For 7 films with (100) faces that contain tungsten we calculated the work function and density of states near the Fermi level with PBEsol in Quantum ESPRESSO 7.5. The values are set out in the following table.

<table>
<tr><th>crystal</th><th>crystal structure</th><th>film</th><th>work function (eV)</th><th>DOS within 0.2 eV of the Fermi level (states/eV per atom)</th></tr>
<tr><td>NbWO4(100)</td><td>P-42_1m</td><td>4.9 Å</td><td>4.59</td><td>0.451</td></tr>
<tr><td>WMo3N2(100)</td><td>Imm2</td><td>6.3 Å</td><td>4.06</td><td>0.659</td></tr>
<tr><td>AlW2MoSi5(100)</td><td>–</td><td>12 Å, Al at the surface</td><td>4.65</td><td>0.553</td></tr>
<tr><td>NbWMoSi6(100)</td><td>Fmm2</td><td>6.8 Å</td><td>4.18</td><td>0.782</td></tr>
<tr><td>VWMoSi6(100)</td><td>Fmm2</td><td>6.7 Å</td><td>4.31</td><td>0.869</td></tr>
<tr><td>CuW(100)</td><td>P4/nmm</td><td>7.9 Å</td><td>4.12</td><td>0.873</td></tr>
<tr><td>Ta2NbW3(100)</td><td>–</td><td>10 Å, Nb at the surface</td><td>4.00</td><td>1.297</td></tr>
</table>

There is a general tendency for the work function to be smaller where the density of states near the Fermi level is higher. This does not hold for every pair. VWMoSi6(100) has the higher density of states near the Fermi level (0.869 states/eV per atom against 0.659 states/eV per atom for WMo3N2(100)), yet its work function is larger: 4.31 eV against 4.06 eV. At the top of the range for density of states near the Fermi level is Ta2NbW3(100), with 1.297 states/eV per atom. At the bottom is NbWO4(100), with 0.451 states/eV per atom.